A comparison of maximum atomic spin moment and gap between filled and empty levels in point defects in crystals that contain gallium

This table reports calculated maximum atomic spin moment and gap between filled and empty levels for 8 point defects in crystals that contain gallium. All values come from PBE0 calculations performed in the unnamed plane-wave code. The geometries were taken from an earlier relaxation with PBEsol.

| crystal | crystal structure | defect | max. spin moment of an atom (μB) | gap between filled and empty levels (eV) |
|---|---|---|---|---|
| Sc2GaInO6 | R3 | Zn-doped, cell of 40 atoms | 0.1 | 0.0 |
| Cs2LiGaF6 | P-3m1 | Cs vacancy, cell of 29 atoms | 0.1 | 0.0 |
| Sc2GaIn2N5 | R3m | N interstitial, cell of 31 atoms | 0.2 | 0.0 |
| TaGaCd2P4 | Pmm2 | Ge-doped, cell of 32 atoms | 0.1 | 0.9 |
| Ga3In2AsN4 | P1 | Be-doped, cell of 30 atoms | 0.2 | 1.2 |
| GaInO3 | Cm | Hg-doped, cell of 30 atoms | 0.2 | 2.0 |
| GaN | zinc blende | Fe-doped, cell of 32 atoms | 3.7 | 3.5 |
| Ga3AlN4 | Cm | Fe-doped, cell of 32 atoms | 3.7 | 4.0 |

Averaged over the 4 crystals that contain nitrogen, the gap between filled and empty levels is 2.2 eV. The remaining crystals average 0.7 eV. For most pairs of crystals in the table, the one with the larger maximum atomic spin moment also has the larger gap between filled and empty levels. An exception is the N interstitial in Sc2GaIn2N5. Its maximum atomic spin moment (0.2 μB) is larger than that of Ge-doped TaGaCd2P4 (0.1 μB), yet its gap between filled and empty levels, 0.0 eV, is smaller than the 0.9 eV of Ge-doped TaGaCd2P4.